## Distance to the site's neighbours and maximum gap near the Fermi level of point defects in crystals that contain silicon

This table gives calculated values of the distance to the site's neighbours and maximum gap near the Fermi level for 13 point defects in crystals that contain silicon. All calculations were carried out with r2SCAN in VASP.

| crystal | crystal structure | defect | mean distance to neighbours (Å) | max. gap near the Fermi level (eV) |
|---|---|---|---|---|
| SiGe3O8 | C2 | Sb-doped, cell of 24 atoms | 1.9780 | 1.8 |
| TiSiC2 | P6_3mc | Ga-doped, cell of 32 atoms | 2.0424 | 1.2 |
| Si7Ge | P-43m | Sb-doped, cell of 32 atoms | 2.5719 | 0.4 |
| AlAgSiO4 | I-4 | Ge-doped, cell of 35 atoms | 1.7651 | 2.5 |
| Si | diamond | 6.25% Al | 2.4127 | 0.5 |
| SiGeO4 | Cmmm | Ta-doped, cell of 24 atoms | 1.9935 | 2.8 |
| SiGe | C2/m | 5.56% Sb | 2.5930 | 0.7 |
| SiSn6O8 | F-43m | Pb-doped, cell of 30 atoms | 2.2309 | 1.6 |
| SiC | P6_3mc | 3.12% In | 2.1177 | 1.6 |
| CdSiP2 | I-42d | 10% Ga | 2.4406 | 1.5 |
| Si3Bi2O9 | P6_3/m | H-doped, cell of 28 atoms | 1.7022 | 3.3 |
| Cu2HgSiS4 | Pmn2_1 | Ga-doped, cell of 32 atoms | 2.4642 | 0.6 |
| Si3GeO8 | Immm | Ga-doped, cell of 36 atoms | 1.9195 | 4.6 |

On the whole, the distance to the site's neighbours is smaller where the maximum gap near the Fermi level is larger. Compare SiGe with 5.56% Sb with Si with 6.25% Al: SiGe with 5.56% Sb has the larger maximum gap near the Fermi level (0.7 eV against 0.5 eV) but the larger distance to the site's neighbours (2.5930 Å against 2.4127 Å). The 6 crystals that contain oxygen have a mean distance to the site's neighbours of 1.9315 Å, compared with 2.3775 Å for the others.